## Table of formation energy, maximum zone-centre phonon frequency without LO shift, band gap and mean nearest-neighbour distance for crystals that contain bismuth

The table lists formation energy, maximum zone-centre phonon frequency without LO shift, band gap and mean nearest-neighbour distance for 10 crystals that contain bismuth, calculated with PBE in VASP 6.6.1.

```json
[
  {"crystal": "Na6BiAs (P-6m2)", "formation energy (eV/atom)": -0.39, "max. phonon at Γ, no LO shift (cm⁻¹)": 199, "band gap (eV)": 0.000, "mean nearest-neighbour distance (Å)": 3.0321},
  {"crystal": "LuPtBi (half-Heusler)", "formation energy (eV/atom)": -1.00, "max. phonon at Γ, no LO shift (cm⁻¹)": 119, "band gap (eV)": 0.000, "mean nearest-neighbour distance (Å)": 2.8870},
  {"crystal": "Al4BiSb3 (P-4m2)", "formation energy (eV/atom)": -0.10, "max. phonon at Γ, no LO shift (cm⁻¹)": 322, "band gap (eV)": 0.754, "mean nearest-neighbour distance (Å)": 2.7130},
  {"crystal": "NiAuSnBi (P3m1)", "formation energy (eV/atom)": -0.12, "max. phonon at Γ, no LO shift (cm⁻¹)": 182, "band gap (eV)": 0.000, "mean nearest-neighbour distance (Å)": 2.6931},
  {"crystal": "GaInBiAs (Pmm2)", "formation energy (eV/atom)": -0.08, "max. phonon at Γ, no LO shift (cm⁻¹)": 199, "band gap (eV)": 0.000, "mean nearest-neighbour distance (Å)": 2.6602},
  {"crystal": "BiF3 (Fm-3m)", "formation energy (eV/atom)": -2.17, "max. phonon at Γ, no LO shift (cm⁻¹)": 331, "band gap (eV)": 3.956, "mean nearest-neighbour distance (Å)": 2.5040},
  {"crystal": "CsBiF6 (R-3)", "formation energy (eV/atom)": -2.23, "max. phonon at Γ, no LO shift (cm⁻¹)": 511, "band gap (eV)": 2.924, "mean nearest-neighbour distance (Å)": 2.1844},
  {"crystal": "RuBiO3 (R3c)", "formation energy (eV/atom)": -0.93, "max. phonon at Γ, no LO shift (cm⁻¹)": 524, "band gap (eV)": 0.000, "mean nearest-neighbour distance (Å)": 2.1291},
  {"crystal": "GaInBi2O6 (P-6m2)", "formation energy (eV/atom)": -1.39, "max. phonon at Γ, no LO shift (cm⁻¹)": 637, "band gap (eV)": 1.370, "mean nearest-neighbour distance (Å)": 2.1180},
  {"crystal": "NbBiO4 (P2/c)", "formation energy (eV/atom)": -2.15, "max. phonon at Γ, no LO shift (cm⁻¹)": 718, "band gap (eV)": 2.259, "mean nearest-neighbour distance (Å)": 2.0058}
]
```

Crystals with a larger band gap tend to have a lower formation energy. The tendency does not hold in every case. Compare Al4BiSb3 and LuPtBi: the former has the larger band gap (0.754 eV against 0.000 eV), but its formation energy is higher (-0.10 eV/atom against -1.00 eV/atom).